We calculated the bulk modulus, transverse speed of sound and birefringence of 10 crystals that contain chlorine with PBE, using the unnamed code, and collected the results in the table below.

```
crystal     structure  bulk modulus (GPa)  transverse speed of sound (km/s)  birefringence, extraordinary less ordinary index
LaClO          P4/nmm                67.7                               2.5                                            -0.063
SrClF          P4/nmm                47.0                               2.4                                            -0.018
CaClF          P4/nmm                46.4                               2.8                                            -0.032
BaCa3Cl4F4       I4mm                41.2                               2.1                                            -0.030
BaClF          P4/nmm                40.9                               2.0                                            -0.011
SrPbCl4          R-3m                35.3                               1.7                                            -0.016
Pb2BrClF2        P4mm                33.2                               1.4                                            -0.193
KCl         rock salt                16.3                               2.2                                             0.000
RbCl        rock salt                14.2                               1.7                                             0.000
Cs2SnCl6        Fm-3m                 8.2                               1.2                                             0.000
```

Where the birefringence is higher, the bulk modulus is usually lower. Compare SrClF and Pb2BrClF2. The birefringence is -0.018 for SrClF and -0.193 for Pb2BrClF2, so SrClF has the higher birefringence. Still, its bulk modulus of 47.0 GPa is higher than the 33.2 GPa of Pb2BrClF2. Here is a series in which a single element moves down its group: CaClF -0.032, SrClF -0.018, BaClF -0.011. The birefringence goes up at every step.